Crystals of space group Imm2 that contain phosphorus: density and volume per atom

We calculated the density and volume per atom of 10 crystals of space group Imm2 that contain phosphorus. The method was WC, and the program was SIESTA. The mean atomic mass in the table comes from the formula alone. No calculation was needed for it.

| crystal | density (g/cm³) | volume per atom (Å³) | mean atomic mass (u) |
|---|---|---|---|
| TaNbP2 | 8.92 | 15.6 | 83.95 |
| ZrMoP2 | 6.41 | 16.1 | 62.28 |
| NiSi2P3 | 3.33 | 17.3 | 34.63 |
| Ga3As2P | 4.86 | 22.2 | 65.00 |
| Al3As2P | 3.23 | 22.4 | 43.63 |
| Al5As4P | 3.41 | 22.7 | 46.56 |
| Al3In2As4P | 4.30 | 24.7 | 64.12 |
| AlIn2SbP2 | 4.53 | 26.9 | 73.39 |
| In5As3P2 | 5.19 | 27.6 | 86.08 |
| In3SbAsP | 5.32 | 29.8 | 95.35 |

There is a tendency for mean atomic mass and density to move in the same direction. Crystals with a higher mean atomic mass mostly show a higher density. The trend does not hold for AlIn2SbP2 and ZrMoP2. AlIn2SbP2 has a higher mean atomic mass than ZrMoP2 (73.39 u and 62.28 u). Its density of 4.53 g/cm³ is still lower than the 6.41 g/cm³ of ZrMoP2. Despite heavier atoms, AlIn2SbP2 is less dense than ZrMoP2. The larger volume per atom of AlIn2SbP2 is the cause. It amounts to 26.9 Å³, against 16.1 Å³ for ZrMoP2, and density is mean atomic mass over volume per atom. The density of TaNbP2 is the highest in this set, at 8.92 g/cm³. At the other end, Al3As2P has a density of 3.23 g/cm³. 4 crystals in the table contain aluminium. Their mean density is 3.87 g/cm³. The remaining crystals average 5.67 g/cm³. Whether every crystal listed here can be made is not shown by these calculations. Some are known only on paper.